# A table of ionisation energy, band gap and surface energy for films with (101) faces that contain oxygen

The ionisation energy, band gap and surface energy given below for 9 films with (101) faces that contain oxygen come from calculations with r2SCAN in the unnamed code.

```json
[
  {"crystal": "LaZnPO(101)", "crystal structure": "P4/nmm", "film": "3.6 Å", "ionisation energy (eV)": 4.1, "band gap (eV)": 2.12, "surface energy (J/m²)": 0.75},
  {"crystal": "TiO2(101)", "crystal structure": "I4_1/amd", "film": "14.0 Å", "ionisation energy (eV)": 7.7, "band gap (eV)": 2.77, "surface energy (J/m²)": 0.67},
  {"crystal": "Ba3Lu2O6(101)", "crystal structure": "I4/mmm", "film": "4.2 Å", "ionisation energy (eV)": 4.2, "band gap (eV)": 2.96, "surface energy (J/m²)": 0.74},
  {"crystal": "YVO4(101)", "crystal structure": "I4_1/a", "film": "4.6 Å", "ionisation energy (eV)": 7.2, "band gap (eV)": 3.85, "surface energy (J/m²)": 0.80},
  {"crystal": "GeO2(101)", "crystal structure": "P4_12_12", "film": "12.3 Å", "ionisation energy (eV)": 8.8, "band gap (eV)": 3.88, "surface energy (J/m²)": 0.82},
  {"crystal": "CaMoO4(101)", "crystal structure": "I4_1/a", "film": "14.2 Å", "ionisation energy (eV)": 6.4, "band gap (eV)": 3.95, "surface energy (J/m²)": 0.67},
  {"crystal": "HfGeO4(101)", "crystal structure": "I4_1/a", "film": "4.4 Å", "ionisation energy (eV)": 7.3, "band gap (eV)": 4.15, "surface energy (J/m²)": 1.28},
  {"crystal": "ZrO2(101)", "crystal structure": "P4_2/nmc", "film": "8.8 Å", "ionisation energy (eV)": 7.1, "band gap (eV)": 4.20, "surface energy (J/m²)": 1.25},
  {"crystal": "HfO2(101)", "crystal structure": "P4_2/nmc", "film": "11.9 Å", "ionisation energy (eV)": 7.0, "band gap (eV)": 4.79, "surface energy (J/m²)": 1.34}
]
```

Across the table, the band gap ranges from 2.12 eV for LaZnPO(101) to 4.79 eV for HfO2(101). As a rule, though not in every case, the crystals with a larger band gap are also those with a higher surface energy. CaMoO4(101) and LaZnPO(101) run against this tendency. Although the band gap of CaMoO4(101) is larger, 3.95 eV as against 2.12 eV, its surface energy (0.67 J/m²) is lower than that of LaZnPO(101) (0.75 J/m²).